### Mean nearest-neighbour distance, formation energy and density of crystals that contain titanium

For 9 crystals that contain titanium, we calculated the mean nearest-neighbour distance, formation energy and density with SevenNet-0 in SevenNet 0.13.0, and the results are collected in the table below.

<table>
<tr><th>crystal</th><th>structure</th><th>mean nearest-neighbour distance (Å)</th><th>formation energy (eV/atom)</th><th>density (g/cm³)</th></tr>
<tr><td>HfTi3O8</td><td>Pm</td><td>1.8759</td><td>-3.1672</td><td>3.449</td></tr>
<tr><td>Ti4H3F5</td><td>P-43m</td><td>2.0359</td><td>-1.7067</td><td>4.309</td></tr>
<tr><td>BaNaTi2O6</td><td>P4/mmm</td><td>2.1471</td><td>-2.6927</td><td>4.678</td></tr>
<tr><td>LaTiSO2</td><td>P4/mmm</td><td>2.2486</td><td>-2.5917</td><td>5.460</td></tr>
<tr><td>TiTaAl4</td><td>Imma</td><td>2.7365</td><td>-0.4090</td><td>5.782</td></tr>
<tr><td>Ti4NbN5</td><td>R-3m</td><td>2.1347</td><td>-1.6316</td><td>5.942</td></tr>
<tr><td>Ti2GaCo3</td><td>P6_3/mmc</td><td>2.4754</td><td>-0.4462</td><td>7.315</td></tr>
<tr><td>TiIr3O8</td><td>P2/m</td><td>1.9848</td><td>-1.3259</td><td>9.457</td></tr>
<tr><td>TiReSi</td><td>P-62m</td><td>2.5313</td><td>-0.7564</td><td>10.041</td></tr>
</table>

Of all entries, TiReSi has the highest density (10.041 g/cm³) and HfTi3O8 the lowest (3.449 g/cm³). A higher density is, for most entries, accompanied by a higher formation energy. Exceptions do occur. TiIr3O8 has a higher density than TiTaAl4 (9.457 g/cm³ against 5.782 g/cm³), yet its formation energy is lower (-1.3259 eV/atom against -0.4090 eV/atom).